This table holds minimum optical phonon frequency, maximum zone-centre phonon frequency without LO shift and mean nearest-neighbour distance for 12 crystals of space group Pmm2, all calculated in SevenNet 0.13.0 at the SevenNet-l3i5 level.

```json
[
  {"crystal": "Mg3Mn2Cd3O8", "min. optical phonon at Γ (cm⁻¹)": 72, "max. phonon at Γ, no LO shift (cm⁻¹)": 499.80, "mean nearest-neighbour distance (Å)": 2.184},
  {"crystal": "CsGaTeSe", "min. optical phonon at Γ (cm⁻¹)": 31, "max. phonon at Γ, no LO shift (cm⁻¹)": 212.88, "mean nearest-neighbour distance (Å)": 2.807},
  {"crystal": "Zr2HfAlN4", "min. optical phonon at Γ (cm⁻¹)": -227, "max. phonon at Γ, no LO shift (cm⁻¹)": 620.94, "mean nearest-neighbour distance (Å)": 2.170},
  {"crystal": "CrMoC2", "min. optical phonon at Γ (cm⁻¹)": 134, "max. phonon at Γ, no LO shift (cm⁻¹)": 626.55, "mean nearest-neighbour distance (Å)": 2.094},
  {"crystal": "Na2Mg2SiSe", "min. optical phonon at Γ (cm⁻¹)": -46, "max. phonon at Γ, no LO shift (cm⁻¹)": 388.99, "mean nearest-neighbour distance (Å)": 2.776},
  {"crystal": "Co3RhRu4", "min. optical phonon at Γ (cm⁻¹)": 67, "max. phonon at Γ, no LO shift (cm⁻¹)": 296.89, "mean nearest-neighbour distance (Å)": 2.589},
  {"crystal": "LaTaPb2O6", "min. optical phonon at Γ (cm⁻¹)": -128, "max. phonon at Γ, no LO shift (cm⁻¹)": 811.31, "mean nearest-neighbour distance (Å)": 2.101},
  {"crystal": "CaTi2PbO6", "min. optical phonon at Γ (cm⁻¹)": 70, "max. phonon at Γ, no LO shift (cm⁻¹)": 754.40, "mean nearest-neighbour distance (Å)": 1.974},
  {"crystal": "Ti2TaMoSi4", "min. optical phonon at Γ (cm⁻¹)": 67, "max. phonon at Γ, no LO shift (cm⁻¹)": 401.28, "mean nearest-neighbour distance (Å)": 2.599},
  {"crystal": "CoPdSbAs", "min. optical phonon at Γ (cm⁻¹)": -34, "max. phonon at Γ, no LO shift (cm⁻¹)": 255.29, "mean nearest-neighbour distance (Å)": 2.511},
  {"crystal": "ZrPd6Mo", "min. optical phonon at Γ (cm⁻¹)": 72, "max. phonon at Γ, no LO shift (cm⁻¹)": 194.81, "mean nearest-neighbour distance (Å)": 2.766},
  {"crystal": "Sn8Te3Se3S2", "min. optical phonon at Γ (cm⁻¹)": -85, "max. phonon at Γ, no LO shift (cm⁻¹)": 215.70, "mean nearest-neighbour distance (Å)": 2.881}
]
```

Sn8Te3Se3S2 has the largest mean nearest-neighbour distance, 2.881 Å. CaTi2PbO6 has the smallest, 1.974 Å. The table shows maximum zone-centre phonon frequency without LO shift falling as mean nearest-neighbour distance rises. Crystals with a larger mean nearest-neighbour distance mostly have a lower maximum zone-centre phonon frequency without LO shift. The tendency does not hold for Na2Mg2SiSe and CoPdSbAs. Despite a larger mean nearest-neighbour distance (2.776 Å against 2.511 Å), Na2Mg2SiSe has a higher maximum zone-centre phonon frequency without LO shift, 388.99 cm⁻¹ against 255.29 cm⁻¹. The same break in the trend shows for Sn8Te3Se3S2 and ZrPd6Mo. The mean nearest-neighbour distance of Sn8Te3Se3S2 is larger, 2.881 Å against 2.766 Å, while its maximum zone-centre phonon frequency without LO shift (215.70 cm⁻¹) is higher than that of ZrPd6Mo (194.81 cm⁻¹). In the phonon frequency table, a negative value marks an imaginary frequency, so the structure is not stable as given.